This table lists 6 films that contain germanium. For each one it gives the electron affinity and ionisation energy. All values were calculated with PBEsol+D3(BJ) in GPAW. Before these runs, the structures had already been relaxed, using PBE.

| crystal | crystal structure | film | electron affinity (eV) | ionisation energy (eV) |
|---|---|---|---|---|
| CaAl2Ge2(11-20) | P-3m1 | 4.2 Å | 3.62 | 4.41 |
| Ge2Sn2C(010) | Cm | 7.9 Å | 4.16 | 4.32 |
| Si2GeC(11-20) | P3m1 | 6.9 Å | 4.35 | 4.46 |
| HgGeAsN(11-20) | P3m1 | 5.8 Å | 4.79 | 4.83 |
| SiGeO4(100) | P-42_1m | 8.7 Å | 5.63 | 8.36 |
| GeO2(100) | rutile | 4.5 Å | 6.12 | 8.61 |

For the ionisation energy, the two ends are GeO2(100) at 8.61 eV and Ge2Sn2C(010) at 4.32 eV. Now compare the ionisation energy with the electron affinity. A higher ionisation energy mostly comes with a larger electron affinity. Here's an exception. The ionisation energy of CaAl2Ge2(11-20), 4.41 eV, is higher than the 4.32 eV of Ge2Sn2C(010). Even so, the electron affinity of CaAl2Ge2(11-20) is smaller: 3.62 eV, where Ge2Sn2C(010) has 4.16 eV.